The table below covers 7 point defects in crystals that contain germanium. The maximum shift of a host atom, gap between filled and empty levels and outward shift of the neighbours in it were calculated with PBEsol, using Quantum ESPRESSO.

\begin{tabular}{lrrrrr}
\hline
crystal & crystal structure & defect & max. shift of a host atom (Å) & gap between filled and empty levels (eV) & mean outward shift of neighbours (Å) \\
\hline
MgGeO3 & C2/m & Ge-on-Mg antisite, cell of 30 atoms & 0.2 & 1.06 & 0.051 \\
Si9Ge5 & R3m & Si vacancy (site 5 of 9), cell of 41 atoms & 0.4 & 0.00 & -0.366 \\
Si7Ge & Cm & Si vacancy (site 3 of 7), cell of 31 atoms & 2.0 & 0.00 & -0.571 \\
Si2GeSn & P-4m2 & Ge vacancy, cell of 31 atoms & 0.6 & 0.00 & -0.524 \\
Y2SiGeO7 & Cm & O vacancy (site 4 of 5), cell of 32 atoms & 0.3 & 3.63 & -0.286 \\
Si2Ge3SnN8 & Imm2 & Si vacancy, cell of 27 atoms & 0.8 & 1.90 & 0.439 \\
SiGeSn2O8 & Immm & Ge-on-Sn antisite, cell of 24 atoms & 0.1 & 1.16 & -0.089 \\
\hline
\end{tabular}

- The 3 crystals that contain oxygen have a mean gap between filled and empty levels of 1.95 eV, and the rest have one of 0.47 eV.
- So gap between filled and empty levels and outward shift of the neighbours tend to rise together, and a larger gap between filled and empty levels generally means a larger outward shift of the neighbours.
- Not every crystal fits, though. The O vacancy in Y2SiGeO7 has a gap between filled and empty levels of 3.63 eV against 1.06 eV for the Ge-on-Mg antisite in MgGeO3, but its outward shift of the neighbours, at −0.286 Å, is smaller than the 0.051 Å of the Ge-on-Mg antisite in MgGeO3.